**Crystals that contain sulfur: calculated band gaps**

We calculate the band gaps of 7 crystals that contain sulfur with PBE0, using VASP 6.6.1, and collect the results in the table below. The crystal structures were relaxed with PBE before these calculations. Unlike the other columns, the mean atomic mass comes from the chemical formula, not from a calculation.

```
crystal             band gap (eV)  mean atomic mass (u)
Li2MgSiS4 (Pmn2_1)            5.2                  24.3
Na3SbS4 (I-43m)               3.7                  39.9
Mg2Zn3SeS4 (R3m)              3.5                  45.2
Al5CuS8 (F-43m)               3.2                  32.5
PbS (P6_3/mmc)                2.7                 119.6
Zn6TeS5 (P3m1)                1.8                  56.7
Au4SeS (Amm2)                 1.7                 149.8
```

Of all entries, Li2MgSiS4 shows the largest band gap (5.2 eV) and Au4SeS the smallest (1.7 eV). Sort the table by band gap, and the mean atomic mass mostly decreases along it. The tendency breaks for Na3SbS4 and Al5CuS8. With 3.7 eV against 3.2 eV, the band gap of Na3SbS4 is larger, yet its mean atomic mass (39.9 u) is higher than that of Al5CuS8 (32.5 u).